**Molybdenum vacancies and their calculated defect formation energy and maximum shift of a host atom**

The table below lists the defect formation energy and maximum shift of a host atom of 10 molybdenum vacancies, all calculated with PET-OMat-S in UPET.

```
crystal,crystal structure,defect,defect formation energy (eV),max. shift of a host atom (Å)
WMoC2,Pmm2,"Mo vacancy, cell of 31 atoms",5.52,0.086
WMoSi4,Cmmm,"Mo vacancy, cell of 35 atoms",3.89,0.050
MoS2,–,"Mo vacancy, sheet, cell of 35 atoms",3.72,0.065
Al5Mo,R-3c,"Mo vacancy, cell of 35 atoms",3.03,0.061
ZrMoN2,P-6,"Mo vacancy (site 2 of 3), cell of 35 atoms",2.51,0.128
WMoN2,P3m1,"Mo vacancy, cell of 35 atoms",2.09,0.111
HfMoN2,P-6,"Mo vacancy (3-fold site), cell of 35 atoms",2.02,0.064
TaMoN2,P-3m1,"Mo vacancy (site 1 of 2), cell of 31 atoms",1.71,0.151
Ag3Ir3W4Mo2,Pm,"Mo vacancy (next to 4 Ag, 4 Ir, 1 Mo and 3 W), cell of 23 atoms",1.71,0.125
V2Mo8Si3Ge3,C2,"Mo vacancy (13-fold site), cell of 31 atoms",1.36,0.240
```

- Across the table, the maximum shift of a host atom ranges from 0.050 Å for the Mo vacancy in WMoSi4 to 0.240 Å for the Mo vacancy in V2Mo8Si3Ge3.
- The defect formation energy and the maximum shift of a host atom broadly move in opposite directions: a higher defect formation energy usually comes with a smaller maximum shift of a host atom.
- The Mo vacancy in WMoC2 and the Mo vacancy in Al5Mo run against this tendency. Although the defect formation energy of the Mo vacancy in WMoC2 is higher, 5.52 eV as against 3.03 eV, its maximum shift of a host atom (0.086 Å) is larger than that of the Mo vacancy in Al5Mo (0.061 Å).

The defects here carry no charge, and their energies assume exchange of atoms with the pure elements.